Ionisation energy and mean nearest-neighbour distance of films that contain tin from calculation

Covered here: 18 films that contain tin, each with its ionisation energy and mean nearest-neighbour distance as calculated by LDA in CP2K.

```
crystal	crystal structure	film	ionisation energy (eV)	mean nearest-neighbour distance (Å)
SnPb2S3(010)	Immm	8.8 Å	4.3	2.7908
GeSn2C(11-20)	R3m	7.8 Å	4.3	2.2376
Sn2PbSe3(001)	–	9 Å, Sn at the surface	4.6	2.8718
Sn3Te2Se(010)	C2/m	13.1 Å	4.7	2.8620
SnSe(110)	rock salt	8.4 Å	4.7	2.7411
Mg2ZnSnO4(110)	–	8 Å, Sn at the surface	4.8	2.0941
SnPb4Se5(010)	R-3m	4.3 Å	4.9	2.7554
GeSnTeSe(11-20)	R3m	4.2 Å	4.9	2.6459
Si2Ge2SnC(100)	Imm2	3.8 Å	5.1	2.0126
CdSnTe2(11-20)	R-3m	4.4 Å	5.1	2.8087
MgSnN2(11-20)	R3m	5.1 Å	5.2	1.9686
CaSnO3(10-11)	R-3	18.2 Å	5.2	2.0580
SnS(010)	Pnma	8.1 Å	5.2	2.5248
Ti3Sn3Te2S10(110)	–	8 Å, Te at the surface	5.7	2.3989
Si5SnC6(10-10)	P31m	14.3 Å	5.9	1.8511
SnSO(001)	P2_13	8.6 Å	6.1	2.1109
SnO2(001)	Fd-3m	9.0 Å	6.7	2.0504
SnSiO4(100)	Pmn2_1	7.4 Å	6.7	1.8036
```

Among all entries, Sn2PbSe3(001) shows the largest mean nearest-neighbour distance (2.8718 Å) and SnSiO4(100) the smallest (1.8036 Å). Ionisation energy and mean nearest-neighbour distance tend to move in opposite directions here: where the ionisation energy is higher, the mean nearest-neighbour distance is usually smaller. Consider CdSnTe2(11-20) and GeSn2C(11-20). Although the ionisation energy of CdSnTe2(11-20) is higher (5.1 eV against 4.3 eV), its mean nearest-neighbour distance is larger: 2.8087 Å against 2.2376 Å.